Below are the density of states near the Fermi level and work function of 13 films with (010) faces. All values come from LDA calculations run in GPAW. As input, the calculations used structures previously relaxed with PBE.

```
crystal          crystal structure                     film  DOS within 0.2 eV of the Fermi level (states/eV per atom)  work function (eV)
TiSi(010)                     Cmmm                    6.3 Å                                                       0.77                 3.8
Sc2Pt3Si2(010)                Pbam                   13.1 Å                                                       0.41                 3.9
GaAlSb2(010)                    Cm                   11.2 Å                                                       0.29                 4.4
Cu3AuSn4(010)                 C2/m                    4.3 Å                                                       0.39                 4.6
PdSn(010)                        –   8 Å, Pd at the surface                                                       0.45                 4.6
TaVH(010)                     Fdd2                    9.1 Å                                                       0.69                 4.7
Ti2PdPtSi4(010)                  –  13 Å, Pd at the surface                                                       0.51                 4.8
TaW(010)                      Imma                    4.6 Å                                                       1.20                 4.8
TiAlRe2(010)                     –   9 Å, Al at the surface                                                       0.75                 4.8
RhSi(010)                   P2_1/c                    6.9 Å                                                       0.32                 4.9
TiPtSi2(010)                     –  13 Å, Pt at the surface                                                       0.52                 5.0
CoNiAs2(010)                  Pnnm                   12.5 Å                                                       0.62                 5.1
Nb2Se3(010)                 P2_1/m                    6.9 Å                                                       0.45                 5.1
```

Across these crystals, work function does not follow density of states near the Fermi level in any obvious way.